The table lists the maximum gap near the Fermi level and maximum shift of a host atom of 11 point defects in crystals that contain lithium, calculated with PBE in Quantum ESPRESSO.

| crystal | crystal structure | defect | max. gap near the Fermi level (eV) | max. shift of a host atom (Å) |
|---|---|---|---|---|
| LiAlS2 | P3m1 | Al-on-S antisite (next to 3 Al and 1 Li), cell of 36 atoms | 0.9 | 0.76 |
| LiMnF3 | P6_322 | Cu interstitial, cell of 31 atoms | 1.1 | 0.21 |
| Li8SeS3 | Pm-3m | Li-on-Se antisite, cell of 48 atoms | 1.2 | 0.14 |
| LiPbIO | C2/m | I interstitial, cell of 25 atoms | 1.8 | 1.42 |
| LiYS2 | R-3m | S vacancy, cell of 27 atoms | 2.0 | 0.14 |
| LiO | P6_3/mmc | O vacancy, cell of 31 atoms | 2.2 | 0.20 |
| Li3VO4 | Pmn2_1 | Li-on-V antisite, cell of 32 atoms | 2.3 | 1.59 |
| Li2O | antifluorite | O vacancy, cell of 47 atoms | 2.5 | 0.08 |
| LiTa2AgO6 | R3 | Ag vacancy, cell of 39 atoms | 2.6 | 0.11 |
| LiIO3 | P6_3 | F interstitial, cell of 31 atoms | 3.4 | 1.64 |
| Na2LiF3 | P-3m1 | Na vacancy, cell of 23 atoms | 6.8 | 0.16 |

Sorting by maximum gap near the Fermi level does not produce any recognizable order in the maximum shift of a host atom. The largest and smallest values of maximum shift of a host atom are found for the F interstitial in LiIO3 (1.64 Å) and the O vacancy in Li2O (0.08 Å) respectively.